# Crystals of two elements compared by maximum atomic spin moment and c-axis Drude plasma energy

We calculated the maximum atomic spin moment and c-axis Drude plasma energy of 13 crystals of two elements with PBE, running the calculations in VASP. The table gathers the results. The mean atomic mass was not calculated in the usual sense. You can get it from the formula alone.

| crystal | structure | max. spin moment of an atom (μB) | mean atomic mass (u) | c-axis Drude plasma energy (eV) |
|---|---|---|---|---|
| MnAu4 | I4/m | 3.98 | 169 | 6.248 |
| MnAu2 | I4/mmm | 3.89 | 150 | 6.257 |
| CoAg | P-3m1 | 1.74 | 83 | 5.705 |
| CoRu | P3m1 | 1.47 | 80 | 4.855 |
| CoRu | P4/mmm | 0.77 | 80 | 7.528 |
| FeMo | P4/nmm | 2.17 | 76 | 5.371 |
| Ti2Ag | P6_3/mmc | 0.77 | 68 | 4.510 |
| CoCu | I4_1/amd | 1.63 | 61 | 6.001 |
| Ni3Cu | I4/mmm | 0.56 | 60 | 5.008 |
| MnCo3 | P-6m2 | 1.62 | 58 | 4.604 |
| FeNi | P3m1 | 2.54 | 57 | 4.742 |
| AlCo3 | P-6m2 | 1.65 | 51 | 4.495 |
| Co3B | P-3m1 | 1.67 | 47 | 5.359 |

As a rough rule, crystals with a higher mean atomic mass also tend to have a higher c-axis Drude plasma energy. The trend breaks for Ti2Ag and Co3B: Ti2Ag has a higher mean atomic mass (68 u, against 47 u for Co3B), but the c-axis Drude plasma energy of Ti2Ag is lower, at 4.510 eV against 5.359 eV. Start by finding the ends of the range. CoRu (P4/mmm) has the highest c-axis Drude plasma energy in the table, 7.528 eV, and AlCo3 has the lowest c-axis Drude plasma energy, 4.495 eV.